## Computed band gaps of crystals that contain chlorine

For 8 crystals that contain chlorine, the following table gives the band gaps. These values come from calculations with LDA, carried out in GPAW. The structures used here were not relaxed with the same method but had been relaxed beforehand with PBE. The mean atomic mass given in the table is not a result of the calculations but follows directly from the chemical formula.

```
crystal             structure  band gap (eV)  mean atomic mass (u)
Na4AgCl5                 Immm          2.375                  37.7
Li2Ta2P3Cl3              Amm2          0.000                  57.5
CsPbICl2                 Pmmm          2.437                 107.6
Tl2WCl6                 Fm-3m          0.000                  89.5
InAuAsCl               Pmn2_1          0.000                 105.5
CsPbCl3      cubic perovskite          1.941                  89.3
Cs3Ag2Cl5              P4/mmm          2.088                  79.2
Bi4P3Cl3                   Cm          0.000                 103.5
```

Among the crystals in the table, 3 contain caesium. Their mean band gap is 2.155 eV, whereas the mean for the others is 0.475 eV. Comparing the band gap with the mean atomic mass across the table, we find no consistent pattern connecting them.